# Sheets that contain sulfur: band gap, electron affinity and ionisation energy

All values below are calculated results, not measurements: band gap, electron affinity and ionisation energy of 10 sheets that contain sulfur, obtained with PBE using PySCF 2.15.1. The structures had been relaxed with PBE+D3(BJ) beforehand.

| crystal | form | band gap (eV) | electron affinity (eV) | ionisation energy (eV) |
|---|---|---|---|---|
| PtS2 | single layer | 1.9 | 4.313 | 6.16 |
| MoS2 | single layer | 1.8 | 4.054 | 5.85 |
| WS2 | parallel, S over S | 1.7 | 3.833 | 5.49 |
| SnS2 | 2 layers | 1.4 | 5.577 | 7.01 |
| HfS2 | single layer | 1.3 | 5.238 | 6.58 |
| WMoS4 | 2 layers | 1.2 | 4.160 | 5.36 |
| Hf3SeS5 | single layer | 1.2 | 5.173 | 6.37 |
| Mo2Se3S | 2 layers | 1.2 | 4.138 | 5.30 |
| In2SeS | 4 layers | 0.8 | 4.780 | 5.62 |
| Au2WS4 | 3 layers | 0.8 | 4.146 | 4.97 |

Electron affinity tends to follow ionisation energy: the entries with a higher ionisation energy mostly show a larger electron affinity. MoS2 and WMoS4 do not fit the tendency. The ionisation energy of MoS2 is higher (5.85 eV against 5.36 eV), while its electron affinity is smaller (4.054 eV against 4.160 eV).

WS2 and Au2WS4 are another exception: WS2 has the higher ionisation energy (5.49 eV against 4.97 eV), yet its electron affinity is smaller (3.833 eV against 4.146 eV). Electron affinity ranges from 3.833 eV for WS2 to 5.577 eV for SnS2. Mean electron affinity: 4.046 eV for the 3 crystals that contain tungsten, 4.753 eV for the remaining ones.